Project table of sheets that contain tin with mean nearest-neighbour distance and band gap

Below are calculated mean nearest-neighbour distance and band gap for 9 sheets that contain tin. The method throughout is vdW-DF-cx, and the code is VASP.

| crystal | form | mean nearest-neighbour distance (Å) | band gap (eV) |
|---|---|---|---|
| GeSnO4 | single layer | 1.9790 | 2.9 |
| SnO | single layer | 2.1410 | 2.4 |
| GeSnS4 | single layer | 2.4652 | 0.9 |
| CdSnS2 | single layer | 2.5029 | 1.8 |
| GeSnSe4 | single layer | 2.6136 | 0.2 |
| CdSnSe2 | single layer | 2.6387 | 1.5 |
| SnSe2 | 2 layers | 2.7248 | 0.6 |
| CdSnTe2 | single layer | 2.8225 | 1.1 |
| GeSnTe4 | single layer | 2.8546 | 0.0 |

There is a rough trend in the table: a larger band gap mostly comes with a smaller mean nearest-neighbour distance. Take CdSnTe2 (band gap 1.1 eV, mean nearest-neighbour distance 2.8225 Å) and GeSnSe4 (band gap 0.2 eV, mean nearest-neighbour distance 2.6136 Å). The first has the larger band gap, but its mean nearest-neighbour distance is larger, which goes against the trend. No crystal in the table has a band gap above that of GeSnO4 (2.9 eV) or below that of GeSnTe4 (0.0 eV).